Below: lattice parameter a, formation energy and density of states near the Fermi level for 8 crystals of the CsCl type, as calculated with optB88-vdW in SIESTA 5.4.2. The mean atomic mass in the table was not calculated in these runs. It follows from the formula.

```
crystal  mean atomic mass (u)   a (Å)  formation energy (eV/atom)  DOS within 0.2 eV of the Fermi level (states/eV per atom)
WMo                     139.9  3.1775                      -0.015                                                      0.527
NbMo                     94.4  3.2307                      -0.129                                                      0.605
CdCu                     88.0  3.1883                       0.060                                                      0.261
LaMg                     81.6  3.9445                      -0.100                                                      0.989
TaMo                    138.4  3.2295                      -0.195                                                      0.601
MnSi                     41.5  2.8156                      -0.200                                                      1.022
VMo                      73.4  3.0739                      -0.134                                                      0.685
NiGe                     65.7  2.9876                       0.060                                                      0.552
```

The formation energy did not follow a single direction down the group: VMo -0.134 eV/atom, NbMo -0.129 eV/atom, TaMo -0.195 eV/atom. The table showed a tendency for the formation energy to be lower in crystals whose density of states near the Fermi level was higher. LaMg and TaMo were one exception. Although LaMg had the higher density of states near the Fermi level (0.989 states/eV per atom, against 0.601 states/eV per atom for TaMo), its formation energy of -0.100 eV/atom was higher than the -0.195 eV/atom of TaMo.